What this table holds is the mean nearest-neighbour distance and electron affinity of 11 films that contain lithium. None of it is measured: every value comes from PBEsol calculations run in the unnamed plane-wave code.

| crystal | crystal structure | film | mean nearest-neighbour distance (Å) | electron affinity (eV) |
|---|---|---|---|---|
| LiCl(110) | rock salt | 8.9 Å | 2.4284 | 1.5 |
| LiCuS(101) | P4_2/mmc | 9.5 Å | 2.3166 | 2.7 |
| LiGe2N3(110) | Cmc2_1 | 14.3 Å | 1.8467 | 3.2 |
| LiAgCl2(10-10) | R-3m | 5.4 Å | 2.4102 | 3.5 |
| Li4CuAuSb2(11-20) | R3m | 6.8 Å | 2.6016 | 3.6 |
| LiGdSe2(11-20) | R-3m | 8.1 Å | 2.6198 | 3.8 |
| Li3SbO4(100) | I4/mmm | 10.4 Å | 1.9803 | 4.0 |
| Li7La3Ag2Bi6(10-10) | – | 12 Å, Ag at the surface | 2.8460 | 4.5 |
| LiTa2AgTe6(010) | C2/m | 5.5 Å | 2.6987 | 4.8 |
| Li2NbBiO6(11-20) | R-3 | 7.8 Å | 1.9347 | 5.9 |
| LiCu2F5(001) | Cmcm | 4.9 Å | 1.8728 | 7.2 |

As far as this table goes, the mean nearest-neighbour distance and the electron affinity have no clear connection. With mean nearest-neighbour distances of 1.8467 Å and 1.8728 Å, LiGe2N3(110) and LiCu2F5(001) are practically level, while their electron affinities, 3.2 eV and 7.2 eV, differ clearly.